Values of distance to the site's neighbours and change in volume per atom for 10 point defects in crystals that contain tellurium. They were calculated in VASP 6.6.1 with r2SCAN.

<table>
<tr><th>crystal</th><th>crystal structure</th><th>defect</th><th>mean distance to neighbours (Å)</th><th>change in volume (%)</th></tr>
<tr><td>Na2Ag2TeSe</td><td>P4mm</td><td>Br-doped, cell of 24 atoms</td><td>3.34</td><td>5.952</td></tr>
<tr><td>SnPb4Te5</td><td>R-3m</td><td>Bi-doped, cell of 30 atoms</td><td>3.21</td><td>−0.275</td></tr>
<tr><td>Te</td><td>P3_121</td><td>5.56% Ca</td><td>3.13</td><td>−2.441</td></tr>
<tr><td>Ge2TeSe</td><td>Cm</td><td>11.1% Bi, −1% biaxial strain in the (010) plane</td><td>2.96</td><td>0.154</td></tr>
<tr><td>Ge4Te3Se</td><td>Cm</td><td>Sb-doped, cell of 24 atoms</td><td>2.93</td><td>−1.452</td></tr>
<tr><td>HgZnTe2</td><td>R3m</td><td>In-doped, cell of 28 atoms</td><td>2.87</td><td>2.838</td></tr>
<tr><td>Mg4TeS3</td><td>P3m1</td><td>16.7% Cl</td><td>2.81</td><td>3.674</td></tr>
<tr><td>Li3SbTe4</td><td>P-43m</td><td>P-doped, cell of 32 atoms</td><td>2.60</td><td>−2.168</td></tr>
<tr><td>Zn6TeSe3S2</td><td>Pm</td><td>Cl-doped, cell of 24 atoms</td><td>2.60</td><td>1.598</td></tr>
<tr><td>InCuTeS</td><td>R3m</td><td>Ni-doped, cell of 28 atoms</td><td>2.38</td><td>−0.709</td></tr>
</table>

Change in volume per atom says little about distance to the site's neighbours in this set. No clear pattern shows. Mean distance to the site's neighbours: 2.60 Å for the 3 crystals that contain sulfur, 3.01 Å for the rest.